Calculated values of density and mean nearest-neighbour distance for crystals that contain nitrogen

This table collects our PBE results for the density and mean nearest-neighbour distance of 9 crystals that contain nitrogen. We run all calculations in GPAW.

```
crystal	structure	density (g/cm³)	mean nearest-neighbour distance (Å)
Si5CN8	R-3m	3.8	1.80
GeSn2N4	P2_1/m	5.6	1.94
Cu3N	P6_322	7.5	2.00
AlIn2N3	Cmc2_1	5.9	2.04
Al2PN	P3m1	2.7	2.04
Nb4N5	I4/m	7.2	2.11
Mg3N	P6_322	2.2	2.18
TaNbN2	Amm2	11.5	2.23
CaMgAgN	F-43m	4.4	2.84
```

Sorting by density leaves the mean nearest-neighbour distance without a clear pattern.